**Calculated minimum direct gaps of crystals of three elements**

The table below lists the minimum direct gaps of 11 crystals of three elements, as I calculated them with GLLB-SC in GPAW. The crystal structures come from an earlier relaxation with PBEsol. The mean atomic mass is listed for reference and follows from the formula alone.

```
crystal,structure,mean atomic mass (u),minimum direct gap (eV)
AlB3P4,P-4m2,22.91,0.9
Al2GaN3,I-4m2,27.62,5.1
MgGeO3,R-3,28.99,6.8
TiGe2O6,C2,32.12,7.1
HfSi4C5,I-4,35.09,3.2
CdAs2O6,P-31m,39.81,4.4
Cs2SiF6,Fm-3m,45.32,13.5
ScTaO4,P-4m2,48.32,5.2
AlCuSe2,I-42d,62.12,2.5
AlAgSe2,I-42d,73.20,2.5
MgCdSe2,P-4m2,73.66,3.0
```

The minimum direct gap ranges from 0.9 eV for AlB3P4 to 13.5 eV for Cs2SiF6. Sorting the crystals by minimum direct gap does not bring their mean atomic mass into any recognisable order.

A similar minimum direct gap does not mean a similar mean atomic mass here: Al2GaN3 (5.1 eV) and ScTaO4 (5.2 eV) have a mean atomic mass of 27.62 u and 48.32 u. The 4 crystals that contain aluminium have a mean minimum direct gap of 2.8 eV, the others one of 6.2 eV.